# Table of minimum direct gaps for crystals of two elements

None of the numbers below were measured. The minimum direct gaps of these 10 crystals of two elements were calculated with GLLB-SC in GPAW. Before these calculations, the structures had been relaxed with r2SCAN+rVV10. One property here is not a result of the calculations at all: the mean atomic mass follows from the formula alone.

| crystal | structure | mean atomic mass (u) | minimum direct gap (eV) |
|---|---|---|---|
| ZrI2 | Pmn2_1 | 115.0 | 0.57 |
| PbS | rock salt | 119.6 | 1.06 |
| WSe2 | P6_3/mmc | 113.9 | 1.89 |
| PbS | Cmcm | 119.6 | 2.14 |
| GaN | P6_3/mmc | 41.9 | 3.11 |
| Se2C | rutile | 56.7 | 3.33 |
| PbI2 | CdI2 type | 153.7 | 3.74 |
| CdI2 | CdI2 type | 122.1 | 3.95 |
| AlN | P6_3/mmc | 20.5 | 4.65 |
| MgI2 | CdI2 type | 92.7 | 6.29 |

No crystal in the table exceeds the minimum direct gap of MgI2, at 6.29 eV, and none falls below that of ZrI2, at 0.57 eV. In this table, mean atomic mass and minimum direct gap show no clear connection.